**Table of density and volume per atom for crystals of space group Pmmm**

I ran PBE calculations in the unnamed code for 13 crystals of space group Pmmm, and the table gives the density and volume per atom that came out of them.

| crystal | density (g/cm³) | volume per atom (Å³) |
|---|---|---|
| I | 3.78 | 55.75 |
| BaBr | 3.70 | 48.72 |
| CsBe3Ag | 2.30 | 38.60 |
| CsB5 | 1.89 | 27.45 |
| GaP | 3.89 | 21.47 |
| ZnSi3N | 2.92 | 18.60 |
| Zn2SbO3 | 4.62 | 18.00 |
| Si2B3 | 1.92 | 15.31 |
| Hf3H4 | 9.38 | 13.64 |
| AlCu5 | 7.69 | 12.40 |
| Ni5Pt | 11.45 | 11.81 |
| AlNi3 | 7.38 | 11.42 |
| ZrTi5C6 | 5.21 | 10.69 |

On the whole, the density is lower where the volume per atom is larger, though not in every case. The tendency does not hold for I and Si2B3. The volume per atom of I is 55.75 Å³ and that of Si2B3 is 15.31 Å³, but the density of I, 3.78 g/cm³, is higher than the 1.92 g/cm³ of Si2B3. I is the denser of the two although it has the larger volume per atom. The reason is that its atoms are heavier on average, 126.90 u against 17.72 u for Si2B3. The same kind of exception occurs with Hf3H4 and ZrTi5C6. Although Hf3H4 has a larger volume per atom (13.64 Å³, versus 10.69 Å³ for ZrTi5C6), its density is higher, namely 9.38 g/cm³ versus 5.21 g/cm³. The mean atomic mass explains why Hf3H4 is denser than ZrTi5C6 despite its larger volume per atom. It is 77.07 u for Hf3H4 but only 33.55 u for ZrTi5C6. I find the largest volume per atom for I, 55.75 Å³, and the smallest for ZrTi5C6, 10.69 Å³.